Calculations with GFN1-xTB in tblite 0.8.0 have now been completed for 8 antimony-doped crystals, and the table presents the resulting distance to the site's neighbours, change in volume per atom and density of states near the Fermi level.

<table>
<tr><th>crystal</th><th>crystal structure</th><th>defect</th><th>mean distance to neighbours (Å)</th><th>change in volume (%)</th><th>DOS within 0.4 eV of the Fermi level (states/eV per atom)</th></tr>
<tr><td>Nb3S4</td><td>P6_3/m</td><td>Sb-doped, cell of 28 atoms</td><td>2.74</td><td>-0.2</td><td>0.797</td></tr>
<tr><td>Ge7Sn</td><td>Pmm2</td><td>Sb-doped, cell of 32 atoms</td><td>2.67</td><td>0.1</td><td>0.149</td></tr>
<tr><td>Si6Ge5C</td><td>P3m1</td><td>Sb-doped, cell of 36 atoms</td><td>2.61</td><td>0.7</td><td>0.124</td></tr>
<tr><td>Si4Ge5Sn</td><td>R3m</td><td>Sb-doped, cell of 30 atoms</td><td>2.68</td><td>1.0</td><td>0.152</td></tr>
<tr><td>Si7Ge</td><td>R-3m</td><td>Sb-doped, +0.8% biaxial strain in the (0001) plane, cell of 32 atoms</td><td>2.74</td><td>1.4</td><td>0.701</td></tr>
<tr><td>Si3Ge3C2</td><td>R3m</td><td>Sb-doped, cell of 32 atoms</td><td>2.50</td><td>1.4</td><td>0.116</td></tr>
<tr><td>Ge3C</td><td>P-3m1</td><td>Sb-doped, cell of 32 atoms</td><td>2.69</td><td>1.7</td><td>0.148</td></tr>
<tr><td>Si5GeSnC5</td><td>P3m1</td><td>Sb-doped, cell of 36 atoms</td><td>2.36</td><td>2.2</td><td>0.105</td></tr>
</table>

Crystals with a larger distance to the site's neighbours tend to have a higher density of states near the Fermi level as well, although the relation is not strict. The comparison of Sb-doped Ge3C with Sb-doped Ge7Sn runs against this tendency. Although the distance to the site's neighbours of Sb-doped Ge3C is larger, at 2.69 Å compared with 2.67 Å, its density of states near the Fermi level of 0.148 states/eV per atom is lower than the 0.149 states/eV per atom of Sb-doped Ge7Sn. At the upper end of the range, Sb-doped Nb3S4 reaches a density of states near the Fermi level of 0.797 states/eV per atom. At the lower end stands Sb-doped Si5GeSnC5, with 0.105 states/eV per atom.